### Crystals that contain cadmium: volume per atom and minimum direct gap

Below are 10 crystals that contain cadmium. Their volume per atom and minimum direct gap come from calculations with PBE in VASP. The mean atomic mass follows from the formula alone. It is not a result of the calculations.

| crystal | mean atomic mass (u) | volume per atom (Å³) | minimum direct gap (eV) |
|---|---|---|---|
| MgAl4CdO8 (F-43m) | 26.6 | 10.33 | 3.5 |
| MgCdW2O8 (P2) | 52.7 | 12.22 | 3.1 |
| ZnAl4CdO8 (F-43m) | 29.6 | 10.35 | 3.1 |
| Mg6ZnCdO8 (P4/mmm) | 28.2 | 10.33 | 2.9 |
| Zn3Cd2S5 (R3m) | 58.1 | 22.46 | 1.3 |
| Zn2Cd3S5 (R3m) | 62.8 | 23.66 | 1.2 |
| Cd5HgS6 (Cm) | 79.6 | 26.25 | 0.7 |
| MgZnCd2O4 (Pm) | 47.3 | 14.50 | 0.5 |
| Cd5Te3Se2 (R3m) | 110.3 | 33.62 | 0.2 |
| CdHgS2 (Pmm2) | 94.3 | 26.55 | 0.2 |

The volume per atom and the mean atomic mass tend to rise together. A crystal with a larger volume per atom usually has a higher mean atomic mass too. MgZnCd2O4 and MgCdW2O8 go against this trend. The volume per atom of MgZnCd2O4 is larger (14.50 Å³ against 12.22 Å³). But its mean atomic mass is lower (47.3 u against 52.7 u).